Let's start with the table. It holds the maximum zone-centre phonon frequency without LO shift and elastic constant C33 of 15 crystals of space group R3m that contain nitrogen, all computed with PET-MAD-S 1.6 in UPET 0.3.1.

| crystal | max. phonon at Γ, no LO shift (cm⁻¹) | C33 (GPa) |
|---|---|---|
| Hf4TiC2N3 | 661 | 404.3 |
| BaSnNCl | 444 | 28.9 |
| In4Sb2PN | 515 | 113.2 |
| HfVSiN | 566 | 338.9 |
| Al4Sb2PN | 712 | 164.3 |
| GaInSbN | 559 | 137.0 |
| HfTiSiN | 558 | 332.4 |
| GaIn4As2N3 | 619 | 185.6 |
| NaAsNF | 585 | 102.6 |
| AlGa4As3N2 | 638 | 214.4 |
| ZrGe2N4 | 896 | 294.5 |
| ScBN2 | 1029 | 522.4 |
| Ba2AuN | 328 | 76.9 |
| Ga4Sb2PN | 594 | 141.8 |
| Ti4MoC2N3 | 646 | 417.9 |

Roughly speaking, the crystals that have the higher maximum zone-centre phonon frequency without LO shift are also the ones with the higher elastic constant C33, though there are exceptions. One pair that breaks the pattern is Al4Sb2PN and HfVSiN. The maximum zone-centre phonon frequency without LO shift of Al4Sb2PN is 712 cm⁻¹ and that of HfVSiN is 566 cm⁻¹, yet the elastic constant C33 of Al4Sb2PN, 164.3 GPa, is lower than the 338.9 GPa of HfVSiN. Here is a nice series: Al4Sb2PN 164.3 GPa, Ga4Sb2PN 141.8 GPa, In4Sb2PN 113.2 GPa. One element moves down its group, and the elastic constant C33 shrinks with each step.